## Volume per atom and density of crystals that contain nitrogen

For 12 crystals that contain nitrogen, we calculated the volume per atom and density. The calculations used MACE-MPA-0+D3(BJ) and were carried out in MACE 0.3.16. The mean atomic mass needs no simulation. Each formula determines it.

```
crystal       structure  volume per atom (Å³)  density (g/cm³)  mean atomic mass (u)
Ba2CaSbN         P4/mmm                29.349            5.098                    90
ZrWN2O2            C2/m                14.346            6.464                    56
AlIn3N4            P3m1                14.420            6.153                    53
Zr2N2O               Cm                12.275            6.127                    45
GaN         zinc blende                11.410            6.093                    42
ScAl2Ga3N6         P31m                11.463            4.734                    33
Al2GaN3            P3m1                10.763            4.261                    28
ScAlN2             P3m1                12.149            3.415                    25
ScAl2N3            P3m1                11.721            3.328                    23
AlN            P6_3/mmc                 9.667            3.520                    20
Li9P2N             R-3m                15.776            1.214                    12
LiH2N               I-4                 7.829            1.218                     6
```

- ZrWN2O2 has the highest density in the table. The lowest belongs to Li9P2N.
- As a rule, the mean atomic mass is higher where the density is higher.
- Compare AlIn3N4 with Ba2CaSbN. The density is 6.153 g/cm³ for AlIn3N4 and 5.098 g/cm³ for Ba2CaSbN. The mean atomic mass is 53 u for AlIn3N4 and 90 u for Ba2CaSbN. So AlIn3N4 has the higher density but the lower mean atomic mass.
- The atoms of Ba2CaSbN are heavier than those of AlIn3N4, yet Ba2CaSbN is the less dense of the two. The reason is space. Each atom in Ba2CaSbN takes up 29.349 Å³, against 14.420 Å³ in AlIn3N4. Density is mean atomic mass divided by volume per atom, so the extra room outweighs the extra mass.